## Table of change in volume per atom, maximum gap near the Fermi level and substitution energy for point defects in crystals that contain selenium

VASP was used with r2SCAN+rVV10 for all entries. The table holds change in volume per atom, maximum gap near the Fermi level and substitution energy. It covers 9 point defects in crystals that contain selenium.

```
crystal   crystal structure                      defect  change in volume (%)  max. gap near the Fermi level (eV)  substitution energy (eV)
GeSe                   Pnma   O-doped, cell of 32 atoms                  -1.6                                 1.2                     -1.33
SnSeS                  P3m1  Al-doped, cell of 24 atoms                  -4.4                                 0.7                     -0.49
HgSe                 P3_221  Pb-doped, cell of 24 atoms                   0.5                                 0.8                     -0.42
PbSe              rock salt   S-doped, cell of 32 atoms                  -0.6                                 0.5                     -0.04
GeBi2Se4                R3m  Sb-doped, cell of 28 atoms                   1.6                                 0.4                      0.16
W2Te2SeS               P3m1  Sb-doped, cell of 24 atoms                  -0.2                                 0.6                      1.02
Ge8Se7S                  Pm   I-doped, cell of 32 atoms                   0.6                                 1.0                      1.07
SnSe2             CdI2 type  Li-doped, cell of 27 atoms                  -5.8                                 0.5                      1.76
ZrSe2             CdI2 type  Ru-doped, cell of 27 atoms                  -2.3                                 0.4                      4.84
```

The change in volume per atom and the maximum gap near the Fermi level show no clear relation in this table. Group the crystals by whether they contain germanium. The 3 that do average 0.2 % in change in volume per atom. The others average -2.1 %.

Each defect is neutral. The energies assume that atoms go to or come from the pure elements.